Crystals that contain gold: longitudinal speed of sound and elastic constant C44

Below are the longitudinal speed of sound and elastic constant C44 for 9 crystals that contain gold, calculated with PBEsol as implemented in SIESTA. The mean atomic mass column comes straight from the chemical formula rather than from the calculations.

| crystal | mean atomic mass (u) | longitudinal speed of sound (km/s) | C44 (GPa) |
|---|---|---|---|
| TiAlAu (half-Heusler) | 91 | 5.1 | 71.91 |
| Mg2AlAuTe4 (I-42m) | 98 | 3.5 | 16.74 |
| MgAuSb (half-Heusler) | 114 | 3.8 | 38.37 |
| KAu3Se2 (P-3m1) | 131 | 2.2 | 17.27 |
| HfAlAu (half-Heusler) | 134 | 4.5 | 76.41 |
| Au2S (Pn-3m) | 142 | 2.9 | 1.85 |
| LuAuSn (half-Heusler) | 164 | 3.8 | 55.10 |
| CuAu3 (Cu3Au type) | 164 | 3.6 | 57.93 |
| AuPt (R-3m) | 196 | 3.8 | 31.51 |

There is a general tendency for the elastic constant C44 to be higher where the longitudinal speed of sound is higher, with some exceptions. One pair that goes against the trend is MgAuSb and CuAu3. The longitudinal speed of sound is 3.8 km/s for MgAuSb and 3.6 km/s for CuAu3, while the elastic constant C44 is 38.37 GPa and 57.93 GPa, so the elastic constant C44 of MgAuSb is lower despite its higher longitudinal speed of sound. TiAlAu has the highest longitudinal speed of sound in the table at 5.1 km/s, while KAu3Se2 has the lowest at 2.2 km/s. Taking only the 3 crystals that contain aluminium, the average longitudinal speed of sound is 4.4 km/s, compared with 3.4 km/s for those that do not.